**Record of density and volume per atom for crystals that contain antimony**

Below: density and volume per atom for 12 crystals that contain antimony, as calculated with PET-OMat-S in UPET. Unlike the other columns, the mean atomic mass followed directly from the formula.

| crystal | density (g/cm³) | mean atomic mass (u) | volume per atom (Å³) |
|---|---|---|---|
| Fe2Cu2SbAs (P4mm) | 8.09 | 72.58 | 14.9 |
| MgSiSb2 (I-42d) | 3.96 | 73.98 | 31.0 |
| Ga4SbAs3 (Cm) | 5.13 | 78.18 | 25.3 |
| GaNi4Sn2Sb (I4/mmm) | 7.97 | 82.96 | 17.3 |
| Ti4Co3IrSb4 (P-43m) | 8.16 | 87.29 | 17.8 |
| AlGa2Sb3 (Imm2) | 4.89 | 88.62 | 30.1 |
| Ga6Sb5As (Cm) | 5.27 | 91.84 | 28.9 |
| FePd6Sb (P4/mmm) | 10.82 | 102.02 | 15.7 |
| Zr2Co2BiSb (P-4m2) | 8.95 | 105.18 | 19.5 |
| YSb (zinc blende) | 4.16 | 105.33 | 42.1 |
| In2SbAs (P-4m2) | 5.36 | 106.58 | 33.0 |
| HfCoSb (half-Heusler) | 9.53 | 119.73 | 20.9 |

YSb came out with the largest volume per atom (42.1 Å³), while Fe2Cu2SbAs had the smallest volume per atom (14.9 Å³). In most cases, a crystal with a larger volume per atom showed a lower density. HfCoSb and Fe2Cu2SbAs were one exception. Although HfCoSb had the larger volume per atom (20.9 Å³, against 14.9 Å³ for Fe2Cu2SbAs), its density of 9.53 g/cm³ was higher than the 8.09 g/cm³ of Fe2Cu2SbAs. The mean atomic mass of HfCoSb was 119.73 u, that of Fe2Cu2SbAs 72.58 u. This higher mass outweighed the larger volume per atom of HfCoSb, so HfCoSb came out denser. Density being mean atomic mass over volume per atom, nothing else was needed to explain it.